### The maximum atomic spin moment and maximum gap near the Fermi level of point defects in crystals that contain oxygen

I ran AM05 calculations in Quantum ESPRESSO 7.5 for 8 point defects in crystals that contain oxygen, and the table gives the maximum atomic spin moment and maximum gap near the Fermi level that came out of them. Before these calculations, I relaxed the crystal structures with PBEsol.

<table>
<tr><th>crystal</th><th>crystal structure</th><th>defect</th><th>max. spin moment of an atom (μB)</th><th>max. gap near the Fermi level (eV)</th></tr>
<tr><td>ZrHfO4</td><td>P-4m2</td><td>25% Bi</td><td>0.115</td><td>3.193</td></tr>
<tr><td>AlBO3</td><td>R-3c</td><td>Ge-doped, cell of 40 atoms</td><td>0.139</td><td>3.430</td></tr>
<tr><td>Al2O3</td><td>R-3c</td><td>Ge-doped, cell of 40 atoms</td><td>0.209</td><td>3.603</td></tr>
<tr><td>AlGa3O6</td><td>R3</td><td>Al vacancy, cell of 39 atoms</td><td>0.326</td><td>3.135</td></tr>
<tr><td>SiGe2SnO8</td><td>Cmmm</td><td>Ge vacancy, cell of 23 atoms</td><td>0.473</td><td>1.916</td></tr>
<tr><td>Sr2ZrTiO6</td><td>I4/m</td><td>16.7% N</td><td>0.541</td><td>1.532</td></tr>
<tr><td>Ba2SrTi3O9</td><td>Amm2</td><td>11.1% N</td><td>0.558</td><td>1.101</td></tr>
<tr><td>NaLiNb2O6</td><td>R3</td><td>16.7% N</td><td>0.558</td><td>1.312</td></tr>
</table>

ZrHfO4 with 25% Bi and the Al vacancy in AlGa3O6 have nearly the same maximum gap near the Fermi level, 3.193 eV and 3.135 eV, but clearly different maximum atomic spin moments: 0.115 μB and 0.326 μB. As a tendency, the maximum atomic spin moment falls as the maximum gap near the Fermi level rises in this table.

Ge-doped Al2O3 and ZrHfO4 with 25% Bi go against this: with 3.603 eV against 3.193 eV, Ge-doped Al2O3 has the larger maximum gap near the Fermi level, while its maximum atomic spin moment (0.209 μB) is larger than that of ZrHfO4 with 25% Bi (0.115 μB). If I take the 3 crystals that contain aluminium, their maximum atomic spin moments average 0.225 μB. For the rest of the table the average is 0.449 μB.